The table below lists 17 crystals that contain phosphorus with their elastic constant C12, maximum zone-centre phonon frequency without LO shift and elastic constant C11, all calculated with MACE-MPA-0 in MACE.

```
crystal     structure  C12 (GPa)  max. phonon at Γ, no LO shift (cm⁻¹)  C11 (GPa)
Li2Fe2AsP        P4mm       56.2                                   376      124.1
Nb5P6        P6_3/mcm       62.5                                   326      217.1
GaBP2            P3m1       57.2                                   517      132.0
CaRu2AsP         I4mm       68.9                                   309      213.3
Ga2In2Sb3P        R3m       34.0                                   296       80.3
MgCu4P2      P4_2/mnm       81.1                                   340      150.7
Al2Ga6As7P       P3m1       55.1                                   392      119.7
Al4As3P         I-42m       71.7                                   380      121.7
KTi2PC           P4mm       66.6                                   411       87.2
Al4As3P           R3m       62.8                                   410      145.0
Zn4P2S         P4/mmm       49.8                                   253      106.7
AlInP2            R3m       59.9                                   408      143.0
ScPO4             I-4       -9.9                                  1044       38.2
YCoCuP2         I-4m2       73.5                                   287      226.7
AlIn4As3P2        R3m       46.8                                   398      104.1
B4As2PN           R3m      278.7                                   824      135.5
Mg2PCl          P-6m2       51.9                                   306       61.9
```

There is a tendency for the elastic constant C11 to be higher where the elastic constant C12 is higher. An exception to this is KTi2PC compared with Li2Fe2AsP. Its elastic constant C12 is higher (66.6 GPa against 56.2 GPa), and still its elastic constant C11 (87.2 GPa) is lower than that of Li2Fe2AsP (124.1 GPa). Of all entries, YCoCuP2 has the highest elastic constant C11 (226.7 GPa), while the elastic constant C11 of ScPO4 is lowest (38.2 GPa).

Not all of these crystals are necessarily possible to make, and calculations like these cannot decide that. Some exist only on paper.